Values of band gaps for 18 crystals that contain cadmium are given below. They were calculated with GPAW at the HSE06@PBE level. All structures had first been relaxed using PBE. Mean atomic masses are given from the formula and are not calculation results.

| crystal | mean atomic mass (u) | band gap (eV) |
|---|---|---|
| MgCd3Se4 (Amm2) | 84.7 | 1.7 |
| MgZnCd2Se4 (Pc) | 78.8 | 1.9 |
| Cd6Te5Se (P31m) | 116.0 | 1.2 |
| ZnBeCdS3 (P3m1) | 47.2 | 2.8 |
| MgCdTe2 (R3m) | 98.0 | 1.9 |
| CdPb2SeS2 (P3m1) | 111.7 | 1.1 |
| Zn4CdTe2Se2S (Cm) | 81.9 | 1.6 |
| Sr3CdF8 (Pm-3m) | 43.9 | 6.8 |
| MgZnCd2O4 (Pm) | 47.3 | 1.9 |
| Cd4Se3S (P-43m) | 89.8 | 1.4 |
| GaInCdSe4 (I-4) | 87.5 | 1.8 |
| MgCdTeS (Cm) | 74.1 | 2.2 |
| Zn3CdTeSe3 (Pmm2) | 84.1 | 1.5 |
| Li2CdGeO4 (C222_1) | 32.9 | 4.0 |
| ZnCd4Te2Se2S (Cm) | 96.0 | 1.0 |
| Cd5Te3Se2 (Cm) | 110.3 | 1.1 |
| Zn2CdHg3S6 (P3m1) | 86.4 | 1.1 |
| MgCd3S4 (P-43m) | 61.2 | 2.5 |

The largest band gap is found for Sr3CdF8, with 6.8 eV. The smallest is found for ZnCd4Te2Se2S, with 1.0 eV. In most cases, the crystal with the larger band gap has the lower mean atomic mass. Compare MgCdTe2 with Zn3CdTeSe3. The band gap is 1.9 eV for MgCdTe2 and 1.5 eV for Zn3CdTeSe3. The mean atomic mass is 98.0 u for MgCdTe2 and 84.1 u for Zn3CdTeSe3, so MgCdTe2 has the higher mean atomic mass despite its larger band gap. The same happens for Cd6Te5Se and ZnCd4Te2Se2S. Of the two, Cd6Te5Se has the larger band gap (1.2 eV vs. 1.0 eV). Its mean atomic mass is still higher (116.0 u vs. 96.0 u).